# Maximum zone-centre phonon frequency without LO shift and volume per atom, crystals that contain cadmium

19 crystals that contain cadmium with their maximum zone-centre phonon frequency without LO shift and volume per atom, calculated with PBEsol in VASP.

| crystal | max. phonon at Γ, no LO shift (cm⁻¹) | volume per atom (Å³) |
|---|---|---|
| CsCdN3O6 (R3) | 1384 | 14.629 |
| CdSiO3 (R32) | 823 | 10.234 |
| CdSnO3 (R3c) | 676 | 12.492 |
| AlInCdO4 (R3m) | 672 | 12.278 |
| CdBi2O6 (P-31m) | 549 | 14.148 |
| MgCd3O4 (P-4m2) | 522 | 15.087 |
| Mg3CdSeS3 (P3m1) | 384 | 23.943 |
| MgZn2CdS4 (P3m1) | 380 | 21.383 |
| Li2CdSi (Heusler) | 363 | 15.310 |
| SrCdF4 (R-3m) | 333 | 14.497 |
| Zn2CdTeS2 (P3m1) | 319 | 23.780 |
| Zn2CdSeS2 (Imm2) | 314 | 21.992 |
| MgZnCd2Se4 (R3m) | 301 | 26.242 |
| ZnCd2HgS4 (P-4m2) | 298 | 23.480 |
| MgCd5Te4Se2 (P3m1) | 270 | 32.021 |
| ZnCdSe2 (P6_3mc) | 232 | 25.240 |
| CdSe (P4_2/mnm) | 197 | 29.747 |
| ZnCd4Te4Se (R3m) | 191 | 31.707 |
| ZnCd5Te4Se2 (P3m1) | 190 | 31.117 |

Maximum zone-centre phonon frequency without LO shift is highest for CsCdN3O6 (1384 cm⁻¹) and lowest for ZnCd5Te4Se2 (190 cm⁻¹). Mostly, a crystal with a larger volume per atom has a lower maximum zone-centre phonon frequency without LO shift.

Against the trend, CsCdN3O6 has a larger volume per atom than AlInCdO4, 14.629 Å³ against 12.278 Å³, while its maximum zone-centre phonon frequency without LO shift of 1384 cm⁻¹ is higher than the 672 cm⁻¹ of AlInCdO4. For the 6 crystals that contain oxygen, the mean maximum zone-centre phonon frequency without LO shift is 771 cm⁻¹, compared with 290 cm⁻¹ for the rest. Not all crystals listed here are necessarily possible to make. Some exist only on paper, and calculations like these do not settle the question.